Calculated mean nearest-neighbour distance, band gap and density are tabulated for 18 crystals of three elements. Calculations were done with r2SCAN+D3(BJ) in the unnamed plane-wave code. The mean atomic mass column is fixed by composition and is not a result of the calculations.

| crystal | structure | mean nearest-neighbour distance (Å) | band gap (eV) | mean atomic mass (u) | density (g/cm³) |
|---|---|---|---|---|---|
| InCuAu2 | P-6m2 | 2.73 | 0.0 | 143 | 13.9 |
| W2MoSi6 | C222 | 2.55 | 0.0 | 70 | 8.9 |
| Ga2CdBi2 | Cmmm | 2.85 | 0.0 | 134 | 8.5 |
| Bi2Te2Se | R-3m | 3.05 | 0.5 | 150 | 7.6 |
| MgBi2O6 | C2/m | 2.01 | 0.4 | 60 | 7.4 |
| ZrPtSe4 | P2/m | 2.57 | 0.3 | 100 | 7.1 |
| Zr2SiGe | Pmn2_1 | 2.63 | 0.0 | 71 | 6.6 |
| Ga4Te3Se | P3m1 | 2.52 | 0.8 | 93 | 5.3 |
| In2AsP | P3m1 | 2.57 | 0.6 | 84 | 5.2 |
| Zn3BeSe4 | P-43m | 2.32 | 2.6 | 65 | 5.2 |
| Al4GaN5 | R-3m | 2.02 | 4.1 | 25 | 4.9 |
| Al2TeSe2 | R-3m | 2.56 | 0.0 | 68 | 4.9 |
| NbBr3O | C2/m | 2.34 | 1.6 | 70 | 4.7 |
| Al3GaO6 | R-3 | 1.85 | 5.8 | 25 | 4.5 |
| Zr3SeS5 | R3 | 2.58 | 1.1 | 57 | 4.1 |
| TiPBr | P3m1 | 2.49 | 1.4 | 53 | 4.0 |
| SiC3N4 | Pm | 1.49 | 1.8 | 15 | 3.4 |
| Mg2V2O7 | C2/m | 1.77 | 2.9 | 24 | 3.3 |

Of all entries, InCuAu2 has the highest density (13.9 g/cm³) and Mg2V2O7 the lowest (3.3 g/cm³). A higher mean atomic mass mostly goes with a higher density here. Compare In2AsP (mean atomic mass 84 u, density 5.2 g/cm³) with MgBi2O6 (mean atomic mass 60 u, density 7.4 g/cm³). In2AsP has the higher mean atomic mass, yet the lower density. In2AsP is less dense than MgBi2O6, although its atoms are heavier. This is explained by the room they take up: the volume per atom is 26.7 Å³ for In2AsP against 13.5 Å³ for MgBi2O6. Density is mean atomic mass divided by volume per atom.